# Calculated maximum atomic spin moment and band gap for crystals of space group R3

Take 8 crystals of space group R3. Their maximum atomic spin moment and band gap were worked out with r2SCAN+rVV10 in the unnamed plane-wave code, and that is what the table shows. All crystal structures had been relaxed with PBE before these calculations were run.

| crystal | max. spin moment of an atom (μB) | band gap (eV) |
|---|---|---|
| TiCo2SnO6 | 2.58 | 1.1 |
| TiTaMn2O6 | 4.10 | 0.0 |
| LiHf2FeO6 | 3.94 | 2.0 |
| Co3RuSi4 | 0.49 | 0.0 |
| TiVMn2O6 | 4.00 | 0.2 |
| Hf2FeCuO6 | 3.89 | 0.3 |
| Hf2FeAgO6 | 3.95 | 1.3 |
| VCr2AlO6 | 2.47 | 0.9 |

If you try to line up the maximum atomic spin moments against the band gaps, no clear pattern comes out for these crystals. If you run down the column, TiTaMn2O6 has the largest maximum atomic spin moment at 4.10 μB, and Co3RuSi4 has the smallest at 0.49 μB.